## Crystals that contain arsenic: maximum zone-centre phonon frequency without LO shift, minimum direct gap and Poisson's ratio

Using the unnamed code at the r2SCAN+D3(BJ) level, the maximum zone-centre phonon frequency without LO shift, minimum direct gap and Poisson's ratio were obtained for 6 crystals that contain arsenic. They are listed below.

```
crystal    structure  max. phonon at Γ, no LO shift (cm⁻¹)  minimum direct gap (eV)  Poisson's ratio
InAs     zinc blende                                   214                      0.2           0.2917
In4AsP3           Cm                                   336                      0.8           0.2909
AsTeS2            P1                                   374                      1.2           0.2626
LiAsI4          C2/m                                   252                      1.7           0.2487
Al4AsP3           Cm                                   442                      2.1           0.2632
Al2AsP           R3m                                   455                      2.6           0.2612
```

The minimum direct gap tends to fall as the Poisson's ratio rises. The tendency does not hold for Al4AsP3 and AsTeS2. Although Al4AsP3 has the higher Poisson's ratio of the two (0.2632, 0.2626), its minimum direct gap of 2.1 eV is larger than the 1.2 eV of AsTeS2. The highest Poisson's ratio belongs to InAs (0.2917) and the lowest to LiAsI4 (0.2487). Compare AsTeS2 and Al2AsP: the Poisson's ratio is 0.2626 and 0.2612, practically the same, but the minimum direct gap is 1.2 eV and 2.6 eV.